**Crystals that contain bismuth compared by minimum direct gaps**

Collected here are 12 crystals that contain bismuth together with their minimum direct gaps, as calculated in GPAW with HSE06@PBE. Before these calculations, the structures were relaxed with PBE, which is not the method used for the values themselves. The mean atomic mass in the table is not a result of the calculations but follows directly from the formula.

```
crystal     structure  minimum direct gap (eV)  mean atomic mass (u)
Cs2NaBiF6       Fm-3m                      6.6                  61.2
AlGaBi2O6         R-3                      3.9                  61.1
NbBiO4           P2/c                      3.8                  61.0
Tl3BiSbCl9       P3m1                      3.5                  90.2
KBiS2            R-3m                      2.4                  78.0
RbBiS2           R-3m                      2.4                  89.6
TaPb2BiO6       Fm-3m                      2.0                  90.0
CdBi2S4         I-42d                      1.9                  94.1
GaIn2BiSe6         R3                      1.5                  98.2
CaMg2Bi2        P-3m1                      1.0                 101.3
Bi4PClO4         C2/m                      1.0                  96.6
BiSb3Te5Se         Cm                      0.6                 129.1
```

Crystals with a higher mean atomic mass tend to have a smaller minimum direct gap. Not every pair fits, however. Compared with NbBiO4, Cs2NaBiF6 has the higher mean atomic mass, 61.2 u against 61.0 u, and still its minimum direct gap of 6.6 eV is larger than the 3.8 eV of NbBiO4. The minimum direct gap ranges from 0.6 eV for BiSb3Te5Se up to 6.6 eV for Cs2NaBiF6.